# Work function and density of states near the Fermi level across a set of films that contain rhodium

Using VASP at the LDA level, we computed the work function and density of states near the Fermi level of 7 films that contain rhodium. The table collects these results. The crystal structures had been relaxed with r2SCAN before these calculations.

| crystal | crystal structure | film | work function (eV) | DOS within 0.2 eV of the Fermi level (states/eV per atom) |
|---|---|---|---|---|
| ThAlRh(10-10) | P-62m | 18.4 Å | 3.196 | 0.7 |
| LaRhSi(001) | P2_13 | 12.7 Å | 3.556 | 0.6 |
| Zr2Rh(101) | I4/mcm | 10.5 Å | 3.971 | 1.3 |
| LaRhGe3(100) | I4mm | 8.8 Å | 4.315 | 0.5 |
| RhPb(10-10) | P6/mmm | 16.4 Å | 4.410 | 0.5 |
| MnRhSb(110) | half-Heusler | 10.6 Å | 4.694 | 0.7 |
| NbRh(101) | P4/mmm | 6.8 Å | 4.928 | 1.2 |

Sorting the crystals by density of states near the Fermi level does not bring any order into the work function.